# Results for sheets that contain chlorine: layer spacing, energy above the bulk, mean nearest-neighbour distance and electron affinity

This table contains layer spacing, energy above the bulk, mean nearest-neighbour distance and electron affinity of 7 sheets that contain chlorine. The values come from PBE+D3(BJ) calculations run in Quantum ESPRESSO 7.5.

```
crystal       form  layer spacing (Å)  energy above the bulk (J/m²)  mean nearest-neighbour distance (Å)  electron affinity (eV)
Al2PCl    2 layers              10.99                          0.15                                 2.25                   5.406
LiBiCl4   2 layers               5.93                          0.19                                 2.63                   4.574
AlCl3     2 layers               5.90                          0.19                                 2.33                   2.478
ZnCd2Cl6  2 layers               5.89                          0.20                                 2.55                   4.043
ZnCdCl4   3 layers               5.88                          0.20                                 2.51                   3.989
InAgCl4   2 layers               5.79                          0.21                                 2.56                   4.691
CuCl2     2 layers               5.78                          0.23                                 2.28                   6.444
```

Crystals with a larger layer spacing tend to have a lower energy above the bulk.